For 10 phosphorus-doped crystals, the distance to the site's neighbours, change in volume per atom and density of states near the Fermi level were computed with r2SCAN in the unnamed plane-wave code, and the results appear in the table.

| crystal | crystal structure | defect | mean distance to neighbours (Å) | change in volume (%) | DOS within 0.4 eV of the Fermi level (states/eV per atom) |
|---|---|---|---|---|---|
| Ba2TiNbO6 | P4/mmm | P-doped, cell of 30 atoms | 2.2827 | 4.34 | 0.19 |
| HfTa3C4 | R-3m | P-doped, +3% biaxial strain in the (111) plane, cell of 32 atoms | 2.4545 | 1.51 | 0.30 |
| ZrHf5CN5 | Cm | P-doped, cell of 48 atoms | 2.4359 | 1.82 | 0.29 |
| Sb3Te2 | R-3m | P-doped, cell of 65 atoms | 3.1694 | -1.04 | 0.50 |
| Nb4N5 | I4/m | P-doped, cell of 36 atoms | 2.4186 | 2.34 | 0.24 |
| ZrN | rock salt | P-doped, cell of 32 atoms | 2.4483 | 3.33 | 0.32 |
| Nb3S4 | P6_3/m | P-doped, cell of 28 atoms | 2.5441 | 0.04 | 0.39 |
| Si3C | Imm2 | P-doped, cell of 32 atoms | 1.9687 | -0.22 | 0.12 |
| TaN | WC type | P-doped, cell of 36 atoms | 2.3429 | 2.71 | 0.04 |
| CuAsS | Pnma | P-doped, cell of 48 atoms | 2.2978 | -0.63 | 0.07 |

Broadly, the crystals with the larger distances to the site's neighbours were also those with the higher densities of states near the Fermi level. The tendency did not hold for P-doped TaN and P-doped Ba2TiNbO6. Although P-doped TaN had the larger distance to the site's neighbours, 2.3429 Å against 2.2827 Å, its density of states near the Fermi level was lower (0.04 states/eV per atom against 0.19 states/eV per atom). Among these crystals, P-doped Sb3Te2 had the largest distance to the site's neighbours, at 3.1694 Å, and P-doped Si3C the smallest, at 1.9687 Å.